**Table of surface energy, work function and mean nearest-neighbour distance for films that contain zirconium**

Listed here are 15 films that contain zirconium together with their surface energy, work function and mean nearest-neighbour distance, as calculated in VASP at the PBEsol level.

```
crystal,crystal structure,film,surface energy (J/m²),work function (eV),mean nearest-neighbour distance (Å)
Zr2Au(101),I4/mmm,6.3 Å,1.95,3.6,2.95
Zr4ZnPt(100),C2/m,21.7 Å,2.19,4.1,2.82
ZrHfSi2(110),P4/mmm,5.3 Å,1.25,4.6,2.69
ZrCuSiAs(100),P4/nmm,5.5 Å,1.91,4.6,2.51
ZrTiSi2(110),Pmn2_1,9.7 Å,2.09,4.2,2.50
ZrRuP(010),Pnma,7.7 Å,2.62,4.2,2.46
ZrTiSi4(010),Amm2,3.6 Å,2.23,4.4,2.44
ZrC(001),rock salt,9.3 Å,1.83,4.0,2.29
ZrHfN2(001),I4_1/amd,4.5 Å,1.73,2.8,2.20
Zr5HfN6(010),C2/m,9.6 Å,2.78,2.7,2.19
Zr2TaC2N(001),I4/mmm,6.8 Å,1.80,3.1,2.19
ZrTaC2(10-10),R-3m,5.6 Å,3.84,4.1,2.07
ZrTi2N3(110),I4/mmm,6.5 Å,1.41,2.7,2.07
ZrHfO4(100),Cmmm,3.4 Å,2.12,5.9,2.04
ZrV2N3(10-10),P-3m1,7.8 Å,2.15,4.4,1.97
```

No clear trend links the mean nearest-neighbour distance to the surface energy among these crystals.